Distance to the site's neighbours and density of states near the Fermi level for a set of point defects in crystals that contain silicon

For 13 point defects in crystals that contain silicon, the table shows the distance to the site's neighbours and density of states near the Fermi level. These were obtained from HSE06 calculations in the unnamed plane-wave code.

| crystal | crystal structure | defect | mean distance to neighbours (Å) | DOS within 0.4 eV of the Fermi level (states/eV per atom) |
|---|---|---|---|---|
| Nb5Si3 | P6_3/mcm | 10% Hf | 2.6839 | 0.561 |
| Ta2Si | I4/mcm | Hf-doped, cell of 24 atoms | 3.0342 | 0.418 |
| Ti5Si3 | P6_3/mcm | Nb-doped, cell of 48 atoms | 2.6182 | 0.406 |
| HfNi2Si2 | I4/mmm | 10% Cu | 2.3046 | 0.330 |
| CoSi2 | fluorite | 6.25% Cd | 2.4474 | 0.310 |
| NiSi | P2_13 | 25% Sn | 2.5728 | 0.290 |
| PtSi | Pnma | 25% Pb | 2.8843 | 0.238 |
| Pt2Si3 | P6_3/mmc | Ga-doped, cell of 40 atoms | 2.6740 | 0.231 |
| Nb2Si3C5 | P3m1 | 16.7% Sb | 2.4037 | 0.216 |
| NiSi2 | fluorite | Ag-doped, cell of 24 atoms | 2.4726 | 0.167 |
| Pt2Si | I4/mmm | Mn-doped, cell of 24 atoms | 2.6245 | 0.145 |
| RuSi | CsCl type | Sb-doped, cell of 32 atoms | 2.5942 | 0.123 |
| WSi2 | I4/mmm | Ru-doped, cell of 48 atoms | 2.6120 | 0.097 |

At the top of the range in density of states near the Fermi level stands Nb5Si3 with 10% Hf, with 0.561 states/eV per atom. At the bottom stands Ru-doped WSi2, with 0.097 states/eV per atom. The data give no clear trend between the density of states near the Fermi level and the distance to the site's neighbours.